Listed are 10 nitrogen-doped crystals together with their maximum atomic spin moment and maximum gap near the Fermi level. The values were calculated in the unnamed code with r2SCAN+D3(BJ)-ATM. The calculations start from structures that had already been relaxed at the r2SCAN level.

\begin{tabular}{lrrrr}
\hline
crystal & crystal structure & defect & max. spin moment of an atom (μB) & max. gap near the Fermi level (eV) \\
\hline
CdSnO3 & R-3 & N-doped, cell of 40 atoms & 0.722 & 1.3 \\
Ba3SrTa2O9 & P6\_3/m & N-doped, cell of 30 atoms & 0.712 & 2.2 \\
In5AgSe4S4 & P-42m & N-doped, cell of 28 atoms & 0.711 & 0.4 \\
ZrO2 & Pca2\_1 & N-doped, cell of 24 atoms & 0.649 & 2.2 \\
TaNbO5 & Pm & N-doped, cell of 28 atoms & 0.628 & 1.3 \\
Zr2HfTiO8 & P2 & N-doped, cell of 48 atoms & 0.624 & 1.6 \\
MgZnGe2O6 & R3 & N-doped, cell of 40 atoms & 0.603 & 1.8 \\
Na4SeSO8 & F222 & N-doped, cell of 28 atoms & 0.557 & 2.5 \\
Sc2AlGaO6 & Cm & N-doped, cell of 40 atoms & 0.547 & 1.9 \\
TiSiC2 & P3m1 & N-doped, cell of 48 atoms & 0.104 & 1.1 \\
\hline
\end{tabular}

Within this table, the maximum atomic spin moment and the maximum gap near the Fermi level show no clear relation to each other. A similar maximum atomic spin moment does not imply a similar maximum gap near the Fermi level: N-doped CdSnO3 and N-doped In5AgSe4S4, at 0.722 μB and 0.711 μB, have maximum gap near the Fermi level values of 1.3 eV and 0.4 eV.